## Crystals that contain lead compared by mean nearest-neighbour distance, maximum zone-centre phonon frequency without LO shift, minimum direct gap and density

For 6 crystals that contain lead, the table gives mean nearest-neighbour distance, maximum zone-centre phonon frequency without LO shift, minimum direct gap and density. Everything in it was computed with r2SCAN in GPAW.

| crystal | structure | mean nearest-neighbour distance (Å) | max. phonon at Γ, no LO shift (cm⁻¹) | minimum direct gap (eV) | density (g/cm³) |
|---|---|---|---|---|---|
| CdPbS2 | P-4m2 | 2.634 | 262.15 | 1.652 | 5.29 |
| ZnPbSe2 | P6_3mc | 2.575 | 210.42 | 1.624 | 6.00 |
| Rb2PbCl6 | Fm-3m | 2.778 | 281.71 | 1.619 | 3.64 |
| Pb3Te2Se | P-3m1 | 3.179 | 130.90 | 0.904 | 8.06 |
| Hg3PbTe4 | P-43m | 2.903 | 117.42 | 0.875 | 7.09 |
| Pb4Se3S | P4/mmm | 3.035 | 174.18 | 0.553 | 7.94 |

There is a general tendency for the mean nearest-neighbour distance to be smaller where the minimum direct gap is larger, with some exceptions. A case that breaks the pattern is CdPbS2. Its minimum direct gap is larger than that of ZnPbSe2 (1.652 eV vs. 1.624 eV), and still its mean nearest-neighbour distance is larger, 2.634 Å against 2.575 Å for ZnPbSe2. The largest minimum direct gap here belongs to CdPbS2, at 1.652 eV. The smallest minimum direct gap belongs to Pb4Se3S, at 0.553 eV.